Crystals of four elements compared by densities

We calculate the densities of 13 crystals of four elements. We use PBEsol and run the calculations in the unnamed plane-wave code. The table below shows the results. No calculation gives the mean atomic mass. We take it from the formula.

| crystal | mean atomic mass (u) | density (g/cm³) |
|---|---|---|
| Ba2YCu3O7 (Pmmm) | 51.25 | 6.6 |
| Sr2Sb2S3O2 (C2/m) | 60.77 | 4.7 |
| InGeBiSe4 (I-4m2) | 101.76 | 6.6 |
| Hf2Ta3NbN6 (P-6m2) | 89.73 | 13.9 |
| Al2InB3Sb6 (Cm) | 77.65 | 5.4 |
| Hf2Ti3NbN6 (Cm) | 56.46 | 9.1 |
| ZnCd3Sn2O8 (Pm) | 54.86 | 7.5 |
| CoNi6PtSi8 (Pm) | 51.93 | 7.1 |
| LiGaMo2O8 (P-1) | 33.05 | 4.2 |
| ZrNb2RuN4 (P-6m2) | 54.27 | 8.5 |
| ZrTlCuN2 (P-4m2) | 77.43 | 7.3 |
| Hf2CoNi3Si4 (Cm) | 70.43 | 8.9 |
| HfW2SnS8 (C2/m) | 76.78 | 6.1 |

Hf2Ta3NbN6 has the highest density in the table, at 13.9 g/cm³. LiGaMo2O8 has the lowest, at 4.2 g/cm³. Compare the mean atomic mass with the density. No clear trend links them in this set. The 3 crystals that contain niobium have a mean density of 10.5 g/cm³. The others have a mean of 6.4 g/cm³.